**Crystals of space group Pm-3m compared by product of resistivity and mean free path, density of states near the Fermi level and lattice parameter a**

For 15 crystals of space group Pm-3m, the product of resistivity and mean free path, density of states near the Fermi level and lattice parameter a below were calculated with PBEsol in VASP 6.6.1. The mean atomic mass follows directly from the formula and is not a calculated value.

| crystal | resistivity × mean free path (×10⁻¹⁶ Ω m²) | DOS within 0.2 eV of the Fermi level (states/eV per atom) | mean atomic mass (u) | a (Å) |
|---|---|---|---|---|
| Y3MgN | 20.278 | 1.06 | 61 | 4.82 |
| CdCo3N | 10.868 | 0.96 | 61 | 3.79 |
| Mn3PdN | 10.940 | 0.85 | 57 | 3.86 |
| Ti3TlC | 15.756 | 0.80 | 72 | 4.21 |
| La3InC | 22.577 | 0.75 | 109 | 5.17 |
| Ti3CdC | 14.110 | 0.69 | 54 | 4.19 |
| Ti3InC | 16.094 | 0.67 | 54 | 4.20 |
| Y3MgO | 17.690 | 0.67 | 61 | 4.78 |
| GaW3C | 10.572 | 0.53 | 127 | 4.12 |
| La3InN | 19.136 | 0.52 | 109 | 5.06 |
| Sc3InN | 19.896 | 0.46 | 53 | 4.42 |
| CdNi3P | 14.879 | 0.45 | 64 | 4.13 |
| GaNi3C | 12.097 | 0.45 | 52 | 3.74 |
| Cd3PdN | 13.687 | 0.43 | 92 | 4.44 |
| MgAg3C | 17.608 | 0.17 | 72 | 4.28 |

At 22.577 ×10⁻¹⁶ Ω m², the product of resistivity and mean free path of La3InC is the largest. At 10.572 ×10⁻¹⁶ Ω m², that of GaW3C is the smallest. Where the lattice parameter a is larger, the product of resistivity and mean free path tends to be larger as well. Cd3PdN breaks this tendency: its lattice parameter a is larger than that of Ti3InC (4.44 Å against 4.20 Å), yet its product of resistivity and mean free path is smaller (13.687 ×10⁻¹⁶ Ω m² against 16.094 ×10⁻¹⁶ Ω m²). Another exception follows from GaW3C and GaNi3C. Although GaW3C has a larger lattice parameter a (4.12 Å, against 3.74 Å for GaNi3C), its product of resistivity and mean free path is smaller: 10.572 ×10⁻¹⁶ Ω m² against 12.097 ×10⁻¹⁶ Ω m². A near-equal lattice parameter a (4.42 Å against 4.44 Å) does not give Sc3InN and Cd3PdN a similar product of resistivity and mean free path. It is 19.896 ×10⁻¹⁶ Ω m² for Sc3InN and 13.687 ×10⁻¹⁶ Ω m² for Cd3PdN.